### Calculated ionisation energy, minimum direct gap and electron affinity for films that contain nitrogen

I calculated the ionisation energy, minimum direct gap and electron affinity of 13 films that contain nitrogen with r2SCAN+D4, using VASP 6.6.1, and the values are collected in the table below. The crystal structures I started from were relaxed with PBEsol.

| crystal | crystal structure | film | ionisation energy (eV) | minimum direct gap (eV) | electron affinity (eV) |
|---|---|---|---|---|---|
| Sr2CN2Cl2(010) | C2/m | 6.3 Å | 4.748 | 3.6 | 1.145 |
| Si3N4(0001) | P6_3/m | 7.3 Å | 6.002 | 2.4 | 3.644 |
| Al3InN4(11-20) | P3m1 | 8.0 Å | 5.498 | 1.8 | 3.721 |
| Ga3As2N(100) | Imm2 | 7.5 Å | 5.469 | 1.6 | 3.821 |
| GaN(10-10) | wurtzite | 11.0 Å | 5.854 | 1.9 | 3.908 |
| B10Sb2P3N5(11-20) | – | 7 Å, Sb at the surface | 4.620 | 1.1 | 3.918 |
| In4SbPN2(100) | – | 8 Å, Sb at the surface | 5.261 | 1.3 | 3.992 |
| In4AsPN2(100) | – | 8 Å, As at the surface | 5.409 | 1.2 | 4.239 |
| In2PN(100) | – | 8 Å, P at the surface | 5.466 | 1.2 | 4.344 |
| B10As2P3N5(11-20) | – | 7 Å, As at the surface | 5.006 | 1.2 | 4.433 |
| GaInN2(11-20) | P3m1 | 6.7 Å | 5.642 | 1.2 | 4.442 |
| B2PN(11-20) | – | 7 Å, P at the surface | 5.148 | 1.1 | 4.710 |
| In2AsN(110) | – | 9 Å, N at the surface | 4.933 | 0.2 | 4.771 |

I see a general trend: a larger electron affinity usually comes with a smaller minimum direct gap. Compare In2PN(100) with B10Sb2P3N5(11-20). The electron affinity of In2PN(100) is 4.344 eV, that of B10Sb2P3N5(11-20) 3.918 eV, but the minimum direct gap of In2PN(100), 1.2 eV, is larger than that of B10Sb2P3N5(11-20), 1.1 eV.